# Table of density and volume per atom for crystals that contain copper

This table holds calculated density and volume per atom for 8 crystals that contain copper. The method was PBE, run in Quantum ESPRESSO 7.5.

```
crystal,structure,density (g/cm³),volume per atom (Å³)
GaCuSn2O6,R3,6.54,11.9
Zn2AlCu3,P4/mmm,7.40,13.0
CuIr,WC type,15.72,13.5
SrCu2O3,Cmmm,5.33,13.6
AlCu2Ag,Heusler,7.68,14.2
Al2Cu,CdI2 type,4.41,14.7
KNaCu2Mo2N4,P-42m,4.55,15.9
CuCl2,P2_1/c,3.59,20.7
```

The volume per atom ranges from 11.9 Å³ for GaCuSn2O6 to 20.7 Å³ for CuCl2. Where the density is higher, the volume per atom is mostly smaller. CuIr and GaCuSn2O6 break the tendency. With 15.72 g/cm³, the density of CuIr is higher than the 6.54 g/cm³ of GaCuSn2O6. Its volume per atom, 13.5 Å³, is larger than the 11.9 Å³ of GaCuSn2O6. The atoms of CuIr take more room than those of GaCuSn2O6. CuIr is still denser. The reason is mass. Its mean atomic mass is 127.88 u, while that of GaCuSn2O6 is 46.67 u. Density is mass per atom over volume per atom, so the heavier atoms win.